The 14 crystals of three elements in the table below were calculated with LDA in VASP 6.6.1, and for each we give the effective hole mass and band gap. We used structures that had previously been relaxed with r2SCAN+rVV10.

```
crystal,hole mass (mₑ),band gap (eV)
SnHCl2 (P2_1/c),2.10,3.09
Mo4Te5S3 (Cm),2.06,0.51
Li2ReCl6 (R-3),2.06,0.44
W4Te5S3 (Cm),1.79,0.73
W2Te3S (Cm),1.54,0.70
WMoTe4 (Cm),1.52,0.85
WMo3Te8 (Pmm2),1.50,0.76
PbHCl2 (P2_1/c),1.19,0.64
WMo3Se8 (Pmm2),0.97,0.85
WMo3S8 (Pmm2),0.76,0.85
Ge2TeSe (Pmc2_1),0.42,0.49
Y2Ge2Te5 (P-3m1),0.39,0.86
Ge2SeS (Pmn2_1),0.35,0.91
Sn2SeS (Pmn2_1),0.32,0.58
```

The band gap and the effective hole mass vary largely independently of each other across the table. Compared with measurements, band gaps from LDA are usually on the small side.